## Surface energy and density of states near the Fermi level of films that contain iridium

Below you'll find surface energy and density of states near the Fermi level for 11 films that contain iridium. These are calculated values. I used GPAW with PBE.

```
crystal          crystal structure    film  surface energy (J/m²)  DOS within 0.2 eV of the Fermi level (states/eV per atom)
Al9Ir2(001)                 P2_1/c  13.1 Å                    1.6                                                       0.35
HfIrSi2(110)                Pmn2_1   9.9 Å                    1.3                                                       0.44
TaIr3(111)              Cu3Au type   9.1 Å                    2.7                                                       0.83
Co2Ir(11-20)             CdI2 type   5.3 Å                    2.5                                                       1.35
CoIrSi4(11-20)                R-3m   5.8 Å                    1.4                                                       0.53
NiPd2IrGe2(001)              P-4m2  12.9 Å                    1.2                                                       0.48
PtIrSi2(010)                Pmc2_1   6.1 Å                    1.8                                                       0.43
ZrIr3(111)              Cu3Au type   4.6 Å                    2.2                                                       0.75
CoIr(11-20)                   R-3m   8.0 Å                    2.6                                                       1.46
NbIrGe(001)                   Pnma  11.2 Å                    2.3                                                       0.69
TaIrSi2(100)                Pmn2_1  10.3 Å                    1.3                                                       0.45
```

CoIr(11-20) has the highest density of states near the Fermi level, at 1.46 states/eV per atom. Al9Ir2(001) has the lowest, at 0.35 states/eV per atom. Density of states near the Fermi level and surface energy tend to go together. Where the density of states near the Fermi level is higher, the surface energy is usually higher too. Compare NiPd2IrGe2(001) with Al9Ir2(001). NiPd2IrGe2(001) has a higher density of states near the Fermi level (0.48 states/eV per atom against 0.35 states/eV per atom). Its surface energy, though, is lower: 1.2 J/m² against 1.6 J/m². There is a further exception in CoIrSi4(11-20) and PtIrSi2(010). CoIrSi4(11-20) has the higher density of states near the Fermi level (0.53 states/eV per atom against 0.43 states/eV per atom), but its surface energy of 1.4 J/m² is lower than the 1.8 J/m² of PtIrSi2(010). Of these crystals, 3 contain cobalt. Their mean density of states near the Fermi level is 1.11 states/eV per atom, against 0.55 states/eV per atom for the rest.